# Table: density of states near the Fermi level and defect formation energy of point defects in crystals that contain tungsten

For 9 point defects in crystals that contain tungsten, the table lists density of states near the Fermi level and defect formation energy. These are calculated values, obtained with PBE in Quantum ESPRESSO 7.5.

```
crystal   crystal structure                                                                   defect  DOS within 0.4 eV of the Fermi level (states/eV per atom)  defect formation energy (eV)
W2MoSi6                Fmmm                Si vacancy (next to 1 Mo, 5 Si and 4 W), cell of 26 atoms                                                      0.353                         2.691
WTe2                      –                                       W vacancy, sheet, cell of 35 atoms                                                      0.322                         1.989
AgW3                   P2/m                                W vacancy (site 2 of 2), cell of 23 atoms                                                      0.699                         2.567
WN                 wurtzite                                              W vacancy, cell of 35 atoms                                                      0.596                         1.663
Ta7W                  Im-3m                                              W vacancy, cell of 31 atoms                                                      1.197                         3.336
WSi2                 I4/mmm  H interstitial, +1% biaxial strain in the (001) plane, cell of 28 atoms                                                      0.150                         1.477
IrWO6                P4/mmm                                             Ir vacancy, cell of 31 atoms                                                      0.627                         9.443
WSiGe2O8               Immm                                       W-on-Ge antisite, cell of 24 atoms                                                      0.294                        -0.155
Ta2WMoN4              P-6m2                                       Ta-on-W antisite, cell of 32 atoms                                                      0.313                        -2.013
```

There is a general tendency for the defect formation energy to be higher where the density of states near the Fermi level is higher. Take the Ta-on-W antisite in Ta2WMoN4 and the H interstitial in WSi2, which do not fit: the density of states near the Fermi level of the Ta-on-W antisite in Ta2WMoN4 is higher (0.313 states/eV per atom, against 0.150 states/eV per atom for the H interstitial in WSi2), whilst its defect formation energy is lower (-2.013 eV, against 1.477 eV). The defect formation energy is highest for the Ir vacancy in IrWO6, at 9.443 eV, and lowest for the Ta-on-W antisite in Ta2WMoN4, at -2.013 eV. All defects here are neutral, with energies given for exchange of atoms with the pure elements.